**Computed change in volume per atom, maximum gap near the Fermi level and distance to the site's neighbours of point defects in crystals that contain indium**

For 7 point defects in crystals that contain indium, the table gives the change in volume per atom, maximum gap near the Fermi level and distance to the site's neighbours calculated with PBEsol in Quantum ESPRESSO 7.5.

```
crystal     crystal structure                                                                defect  change in volume (%)  max. gap near the Fermi level (eV)  mean distance to neighbours (Å)
Al2Ga2InN5                R3m                                                               6.67% O                 0.986                               0.475                            2.027
InAlN2                    R3m                                                               7.14% C                 0.707                               0.988                            2.042
Al3InO6                    R3                                            Pb-doped, cell of 40 atoms                 5.316                               1.793                            2.247
Sc3InN4                  R-3m                                             C-doped, cell of 32 atoms                 0.679                               0.447                            2.264
Sc3In2N5                 C2/m                                                                 10% C                 1.155                               1.141                            2.279
Y3Sc3InN7                 R3m                                            Pb-doped, cell of 42 atoms                 1.575                               0.556                            2.446
GaIn2P3                  P3m1  Cd-doped, +0.5% biaxial strain in the (0001) plane, cell of 24 atoms                 0.195                               0.432                            2.520
```

In most cases, the crystals whose maximum gap near the Fermi level is larger also have a larger change in volume per atom. Against the tendency, InAlN2 with 7.14% C has a larger maximum gap near the Fermi level than Al2Ga2InN5 with 6.67% O (0.988 eV against 0.475 eV) and still a change in volume per atom that is smaller, 0.707 % against 0.986 %. With 1.793 eV, Pb-doped Al3InO6 has the largest maximum gap near the Fermi level listed, while Cd-doped GaIn2P3 has the smallest at 0.432 eV. Of the crystals in the table, 3 contain aluminium. Their mean maximum gap near the Fermi level is 1.085 eV, while the remaining ones average 0.644 eV.